Calculated ionisation energy and minimum direct gap for films with (11-20) faces that contain tellurium

I ran HSE06@PBE calculations in GPAW for 15 films with (11-20) faces that contain tellurium. The table gives their ionisation energy and minimum direct gap. Before these calculations, the structures were relaxed with PBEsol.

```
crystal            crystal structure    film  ionisation energy (eV)  minimum direct gap (eV)
GeTe(11-20)                      R3m   8.3 Å                     4.7                      1.0
GeSnTeSe(11-20)                  R3m   8.4 Å                     4.8                      1.1
Sn2PbTe2Se(11-20)               P3m1   8.8 Å                     4.7                      1.1
NaSbTeSe(11-20)                  R3m  10.6 Å                     4.8                      1.3
TlBiTeSe(11-20)                  R3m   8.7 Å                     4.8                      1.5
LiSbTe2(11-20)                 P-3m1   4.3 Å                     4.8                      1.7
AlInTeC(11-20)                   R3m   3.9 Å                     5.5                      2.3
ZnCdTe2(11-20)                   R3m   8.9 Å                     5.7                      2.4
K4TeSe(11-20)                   R-3m  11.1 Å                     4.3                      2.6
Mg3HgTe3S(11-20)                P3m1   6.7 Å                     5.9                      2.6
MgCdTe2(11-20)                  P3m1   9.1 Å                     6.1                      2.8
Zn2TeS(11-20)                   P3m1   8.1 Å                     6.0                      2.9
MgCdTeS(11-20)                  P3m1   6.5 Å                     6.3                      2.9
CdTe(11-20)                 wurtzite   4.6 Å                     6.0                      3.0
MgTe(11-20)                 wurtzite  16.0 Å                     6.3                      3.4
```

5 crystals in the table contain selenium. Their mean ionisation energy is 4.7 eV, against 5.7 eV for the others. Crystals with a larger minimum direct gap mostly have a higher ionisation energy as well. It is a tendency, not a strict rule. Compare K4TeSe(11-20) with GeSnTeSe(11-20). K4TeSe(11-20) has the larger minimum direct gap of the two, 2.6 eV against 1.1 eV. Its ionisation energy is still lower, 4.3 eV against 4.8 eV.